Calculated density, Poisson's ratio, Debye temperature and longitudinal speed of sound for crystals of space group Pm

Each row is one of 18 crystals of space group Pm. The columns give the density, Poisson's ratio, Debye temperature and longitudinal speed of sound. These are calculated values, obtained with PET-OMat-S in UPET 0.3.1.

| crystal | density (g/cm³) | Poisson's ratio | elastic Debye temperature (K) | longitudinal speed of sound (km/s) |
|---|---|---|---|---|
| Mg3Zn2Cd3Te8 | 4.8 | 0.33 | 176 | 3.37 |
| AlGa5SbAs5 | 4.9 | 0.24 | 307 | 4.63 |
| Ti2V2NiSi3 | 5.1 | 0.28 | 549 | 7.25 |
| In4SbAs2P | 5.2 | 0.28 | 226 | 3.85 |
| Ge5SnN8 | 5.3 | 0.30 | 505 | 6.70 |
| Ti3IrSi4 | 6.4 | 0.31 | 447 | 6.23 |
| MnCoNi2B4 | 7.1 | 0.29 | 698 | 7.74 |
| HfTiMo2Si4 | 7.3 | 0.29 | 457 | 6.26 |
| ZrHf2N4 | 7.4 | 0.35 | 317 | 4.98 |
| Ti4Ni4PtSi2Ge | 7.5 | 0.32 | 419 | 5.86 |
| ZrNb2IrSi4 | 7.7 | 0.33 | 386 | 5.78 |
| Pd4Si3Ge | 7.8 | 0.34 | 334 | 5.08 |
| ZrHf3Si3Ge | 9.2 | 0.25 | 381 | 5.22 |
| Fe2Ni3Pd3 | 9.8 | 0.35 | 339 | 4.95 |
| Fe3Co3Ni5Pt | 10.0 | 0.28 | 441 | 5.43 |
| TaNbN2 | 10.7 | 0.26 | 578 | 6.94 |
| TaCo3Ni3Mo | 11.0 | 0.30 | 456 | 5.82 |
| Pt3IrSi4 | 12.3 | 0.32 | 342 | 4.88 |

In this table, the density says little about the Debye temperature. Compare Ti2V2NiSi3 (density 5.1 g/cm³, Debye temperature 549 K) with In4SbAs2P (density 5.2 g/cm³, Debye temperature 226 K). The density is close, the Debye temperature is clearly different. The highest density belongs to Pt3IrSi4 (12.3 g/cm³). The lowest density belongs to Mg3Zn2Cd3Te8 (4.8 g/cm³).